**Results for crystals that contain cadmium: densities of states near the Fermi level**

For 11 crystals that contain cadmium, the table gives the densities of states near the Fermi level as calculated with r2SCAN in VASP 6.6.1. The geometries come from an earlier relaxation with PBEsol. Only the mean atomic mass is taken directly from the formula.

```
crystal,structure,mean atomic mass (u),DOS within 0.2 eV of the Fermi level (states/eV per atom)
AlCd2Pd,Pm,89.56,0.338
LaTaCd2N4,I-4m2,75.09,0.037
Sr2CdPt2,Immm,135.56,0.422
BeCdTeSe,R3m,82.00,0.228
GaCdCu,Pmmm,81.89,0.293
Al2Cd4AgIr,R3m,100.46,0.353
Cd2TeSe,R-3m,107.85,0.220
CdAu3Pb,P3m1,182.10,0.278
Ti2Cd,I4/mmm,69.38,0.527
SrGa2Cd2,I4/mmm,90.38,0.325
CdTe,rock salt,120.00,0.328
```

The values of density of states near the Fermi level and mean atomic mass in the table appear unrelated. No crystal in the table exceeds the density of states near the Fermi level of Ti2Cd (0.527 states/eV per atom), and none falls below that of LaTaCd2N4 (0.037 states/eV per atom).